## Maximum gap near the Fermi level and maximum atomic spin moment of point defects in crystals that contain oxygen

Calculations with r2SCAN, run in GPAW, provide the maximum gap near the Fermi level and maximum atomic spin moment of the 14 point defects in crystals that contain oxygen in the table below. We use crystal structures that PBE relaxed beforehand.

```
crystal     crystal structure                                      defect  max. gap near the Fermi level (eV)  max. spin moment of an atom (μB)
Li3PO4                 Pmn2_1  Li vacancy (site 1 of 2), cell of 31 atoms                                6.49                             0.096
SiO2                   P3_221                                    16.7% Al                                5.56                             0.153
Al3InO6                    R3                  Zn-doped, cell of 40 atoms                                3.71                             0.086
Si2GeO6                    C2                                     16.7% H                                3.46                             0.224
Al3GaO6                    R3                  Ge-doped, cell of 40 atoms                                3.42                             0.289
Zn2SiO4                 I-42d                Zn vacancy, cell of 27 atoms                                3.26                             0.173
MgTi2O5                  Cmcm                Mg vacancy, cell of 47 atoms                                2.95                             0.193
La2HfWO8                   Pc  La vacancy (site 2 of 2), cell of 23 atoms                                2.58                             0.407
ScAlGa2O6                  Cm  Ga vacancy (site 2 of 2), cell of 29 atoms                                2.57                             0.443
AlInO3                    R32                                      25% Cd                                2.40                             0.093
NaLiTaNbO6                 C2           Cu interstitial, cell of 31 atoms                                2.09                             0.303
Mg2As2O7                 C2/m                                     14.3% P                                2.05                             0.349
CaMnO3                   Pnma                                     8.33% N                                0.42                             2.810
Ga2CoO4                spinel           Li interstitial, cell of 29 atoms                                0.28                             2.549
```

- The maximum atomic spin moment ranges from 0.086 μB for Zn-doped Al3InO6 to 2.810 μB for CaMnO3 with 8.33% N.
- Crystals with a larger maximum gap near the Fermi level mostly have a smaller maximum atomic spin moment.
- Compare Si2GeO6 with 16.7% H with AlInO3 with 25% Cd: the maximum gap near the Fermi level is 3.46 eV for Si2GeO6 with 16.7% H and 2.40 eV for AlInO3 with 25% Cd, while the maximum atomic spin moment is 0.224 μB and 0.093 μB. So the crystal with the larger maximum gap near the Fermi level here has the larger maximum atomic spin moment.